## Crystals of space group P3m1: minimum direct gaps

For 10 crystals of space group P3m1, we calculated the minimum direct gaps with PBE+D3(BJ) in Quantum ESPRESSO 7.5, and the results are collected in the table below. Unlike the other columns, the mean atomic mass is obtained from the formula rather than from the calculations.

<table>
<tr><th>crystal</th><th>minimum direct gap (eV)</th><th>mean atomic mass (u)</th></tr>
<tr><td>AlB3PN3</td><td>1.721</td><td>16.6</td></tr>
<tr><td>AlGa4In3S8</td><td>1.224</td><td>56.7</td></tr>
<tr><td>CuSbPCl</td><td>0.818</td><td>62.9</td></tr>
<tr><td>InSbPN</td><td>0.314</td><td>70.4</td></tr>
<tr><td>Sn4Se3S5</td><td>0.996</td><td>72.7</td></tr>
<tr><td>MgIBr</td><td>3.243</td><td>77.0</td></tr>
<tr><td>AlGa4In3Se8</td><td>0.628</td><td>80.1</td></tr>
<tr><td>Sn3Se4S2</td><td>0.885</td><td>81.8</td></tr>
<tr><td>AlGa4In3Te8</td><td>0.402</td><td>104.4</td></tr>
<tr><td>PbI2</td><td>2.194</td><td>153.7</td></tr>
</table>

Comparing the mean atomic mass with the minimum direct gap across the table reveals no clear trend. It should be kept in mind that calculations of this kind say nothing about whether all of these crystals can be made. Several exist only on paper.